**Table of elastic constant C11, elastic constant C12 and density for crystals of three elements**

Below are calculated elastic constant C11, elastic constant C12 and density for 6 crystals of three elements. The values come from r2SCAN calculations run in the unnamed plane-wave code.

```
crystal         structure  C11 (GPa)  C12 (GPa)  density (g/cm³)
ThAl4C4              I4/m     331.02      92.27            5.720
Sn3SeS2             P-3m1      96.88      29.65            5.439
CaSiO3   cubic perovskite     391.11     169.86            4.236
MgCdS2              P-4m2      92.45      35.77            3.477
RbNaSe       half-Heusler      32.67      11.61            2.890
Li2HCl               R-3m      67.19      26.28            1.589
```

ThAl4C4 has the highest density in the table (5.720 g/cm³), and Li2HCl has the lowest density (1.589 g/cm³). Where the elastic constant C11 is higher, the density is usually higher too. CaSiO3 has a higher elastic constant C11 than ThAl4C4, 391.11 GPa against 331.02 GPa, but a lower density, 4.236 g/cm³ against 5.720 g/cm³. This runs against the trend.